## Energy above the bulk and band gap in single layers, calculated values

Listed below are 11 single layers with their energy above the bulk and band gap, all calculated in GPAW with PBE+D3(BJ).

```
crystal,energy above the bulk (J/m²),band gap (eV)
MoPBr,0.95,0.28
PdPtAsI,0.77,0.00
W2Mo2Te3S5,0.48,1.48
BiAsTe2Se,0.47,0.76
CdSnS3,0.47,0.00
NbSbSe4,0.46,0.00
TaVSnS6,0.45,0.00
ZnSn3O4,0.41,2.52
ScNbP2Br2,0.40,1.08
ZrHfTeS3,0.39,0.00
NiPtO4,0.39,0.62
```

The band gap does not follow the energy above the bulk in any clear way here.